**Calculated volume per atom and density of crystals that contain cadmium**

This memo collects calculated volume per atom and density for 16 crystals that contain cadmium. The calculations were run with PBE in VASP.

| crystal | structure | volume per atom (Å³) | density (g/cm³) |
|---|---|---|---|
| Be3CdS4 | Pmn2_1 | 16.94 | 3.3 |
| BeCdS4 | P1 | 19.15 | 3.6 |
| Be3CdO4 | P-62c | 9.97 | 4.2 |
| CdZnS2 | P-4m2 | 23.12 | 4.3 |
| CdI | wurtzite | 43.38 | 4.6 |
| MgCd3Se4 | P-4m2 | 29.09 | 4.8 |
| Be3CdO4 | P-6m2 | 8.55 | 4.9 |
| CdI2 | CdI2 type | 40.68 | 5.0 |
| Be2CdTe3 | P3m1 | 26.90 | 5.3 |
| BeCd3S4 | P6/mmm | 18.62 | 5.3 |
| CdSiN2 | P-4m2 | 12.08 | 5.8 |
| MgCd3O4 | Cmmm | 12.70 | 7.0 |
| Nd2CdC2 | Cmmm | 18.55 | 7.6 |
| Nb3Cd | P6_3/mmc | 18.73 | 8.7 |
| CdCo2 | cubic Laves | 13.87 | 9.2 |
| CdIr | P6/mmm | 20.04 | 12.6 |

There is no clear connection between the density and the volume per atom of these crystals. For reference, density equals mean atomic mass over volume per atom. When mass is given in u and volume in Å³, the factor 1.6605 converts the ratio to g/cm³. The mean density is 4.4 g/cm³ for the 6 crystals that contain beryllium, and 7.0 g/cm³ for all the others.